Crystals of three elements: mean nearest-neighbour distance, band gap and formation energy from calculation

Using GPAW at the PBEsol level, the mean nearest-neighbour distance, band gap and formation energy were worked out for 8 crystals of three elements, as the table shows.

\begin{tabular}{lrrr}
\hline
crystal & mean nearest-neighbour distance (Å) & band gap (eV) & formation energy (eV/atom) \\
\hline
Al3AsP2 (P3m1) & 2.3844 & 1.221 & -0.5218 \\
Zn3TeS2 (I-4m2) & 2.3902 & 1.139 & -0.6347 \\
NbCu3Se4 (I-42m) & 2.3933 & 0.151 & -0.3098 \\
AlGa5As6 (Cm) & 2.4616 & 0.556 & -0.3271 \\
Co5NiIr2 (C2/m) & 2.5241 & 0.000 & 0.0420 \\
InBiS3 (P2\_1/m) & 2.6355 & 1.184 & -0.4938 \\
Li2Mn3Te4 (Cm) & 2.6985 & 0.000 & -0.1918 \\
Bi2AsTe3 (P-3m1) & 3.0681 & 0.000 & -0.0104 \\
\hline
\end{tabular}

Broadly, the crystals with the larger band gaps were those with the lower formation energies. One exception was Al3AsP2 compared with Zn3TeS2. Its band gap was larger, at 1.221 eV versus 1.139 eV, but its formation energy, at -0.5218 eV/atom, was higher than the -0.6347 eV/atom of Zn3TeS2.